## Results for crystals that contain zinc: minimum optical phonon frequency, density of states near the Fermi level and formation energy

Here the calculated minimum optical phonon frequency, density of states near the Fermi level and formation energy are shown for 12 crystals that contain zinc. The values come from PBEsol calculations carried out in the unnamed plane-wave code.

<table>
<tr><th>crystal</th><th>min. optical phonon at Γ (cm⁻¹)</th><th>DOS within 0.2 eV of the Fermi level (states/eV per atom)</th><th>formation energy (eV/atom)</th></tr>
<tr><td>Ti6ZnAlC2 (P4/mmm)</td><td>144.2</td><td>0.607</td><td>−0.5972</td></tr>
<tr><td>ZnAl3C3 (R3m)</td><td>112.9</td><td>0.461</td><td>0.1921</td></tr>
<tr><td>Zn2CuAu (Heusler)</td><td>105.8</td><td>0.238</td><td>−0.1525</td></tr>
<tr><td>Y3ZnN (Pm-3m)</td><td>97.8</td><td>0.845</td><td>−0.8680</td></tr>
<tr><td>ZnCdCu2O4 (P4/mmm)</td><td>86.1</td><td>0.489</td><td>−0.7216</td></tr>
<tr><td>SrZnGaPt (R3m)</td><td>76.3</td><td>0.442</td><td>−0.6146</td></tr>
<tr><td>Y4Zn2CuIr (R-3m)</td><td>71.3</td><td>0.553</td><td>−0.4529</td></tr>
<tr><td>Y3Zn2Au (P4/mmm)</td><td>65.5</td><td>0.816</td><td>−0.5358</td></tr>
<tr><td>Zn3Pt2 (P6_3/mmc)</td><td>45.0</td><td>0.345</td><td>−0.2315</td></tr>
<tr><td>ZnHgF3 (R-3c)</td><td>−26.4</td><td>0.468</td><td>−1.6399</td></tr>
<tr><td>NbZnAu6 (P4/mmm)</td><td>−40.1</td><td>0.476</td><td>−0.0258</td></tr>
<tr><td>ZnHgSe2 (R-3m)</td><td>−44.7</td><td>0.416</td><td>−0.2432</td></tr>
</table>

The values in the table do not show any clear tendency linking the minimum optical phonon frequency with the density of states near the Fermi level. Looking at the minimum optical phonon frequency column, Ti6ZnAlC2 comes out on top with 144.2 cm⁻¹ and ZnHgSe2 at the bottom with −44.7 cm⁻¹. In the phonon table, a negative frequency stands for an imaginary one. An imaginary frequency means that the structure is not stable in this form.